# Calculated density and volume per atom of crystals of space group R3m

The density and volume per atom given here for 7 crystals of space group R3m come from PET-OMAD-S calculations in UPET. Mean atomic masses follow from the formulas, not from the calculations.

```
crystal        mean atomic mass (u)  density (g/cm³)  volume per atom (Å³)
HfFe2MoSb2                    104.9           10.125                 17.21
Ti4PdPt3Si3Sn                  90.5            8.715                 17.25
Cd4Hg4TeSe4S3                 112.0            6.682                 27.83
BSbN2                          40.1            6.314                 10.56
In2B3As4N                      57.6            5.970                 16.01
Cd5Te3Se2                     110.3            5.769                 31.74
MgSe                           51.6            3.279                 26.15
```

The volume per atom is largest for Cd5Te3Se2 and smallest for BSbN2, at 31.74 Å³ and 10.56 Å³. A larger volume per atom tends to go with a higher mean atomic mass.

MgSe and HfFe2MoSb2 run against the tendency. MgSe has the larger volume per atom, 26.15 Å³ against 17.21 Å³, yet the lower mean atomic mass, 51.6 u against 104.9 u. The volume per atom averages 28.57 Å³ among the 3 crystals that contain selenium and 15.26 Å³ among the others.